Crystals that contain oxygen: net spin moment per atom and density of states near the Fermi level

Listed below are 15 crystals that contain oxygen with their net spin moment per atom and density of states near the Fermi level, as obtained from PBE+U calculations in VASP. These calculations were performed on structures that had already been relaxed at the PBE level.

```
crystal	net moment per atom (μB)	DOS within 0.2 eV of the Fermi level (states/eV per atom)
La2AlRuO6 (P4/mmm)	0.08	0.273
La2VRuO6 (P4/mmm)	0.10	0.381
Ti2NbO6 (P-3m1)	0.11	0.540
Sr3Ni2O5 (Immm)	0.20	0.223
LaNi2BO6 (R32)	0.20	0.271
La2MgCrO6 (R-3)	0.20	0.474
La2MgMoO6 (R-3)	0.20	0.449
VAuO2 (R-3m)	0.27	0.423
SrRuO3 (cubic perovskite)	0.42	0.403
Ba2MnCrO6 (P4/mmm)	0.50	0.510
La2VFeO6 (P4/mmm)	0.67	0.168
SrCaCo2O4 (I4/mmm)	0.68	0.292
SrCaCr2O4 (I4/mmm)	1.00	0.054
Mn3Cu2O5 (R-3m)	1.30	0.372
MnO (P4_2/mmc)	2.09	0.414
```

Among the listed crystals, the net spin moment per atom of MnO is largest and that of La2AlRuO6 is smallest, with 2.09 μB and 0.08 μB respectively. No clear relation between the net spin moment per atom and the density of states near the Fermi level is seen in this table. Averaged over the 3 crystals that contain manganese, the net spin moment per atom is 1.30 μB. For the other crystals the average is 0.34 μB.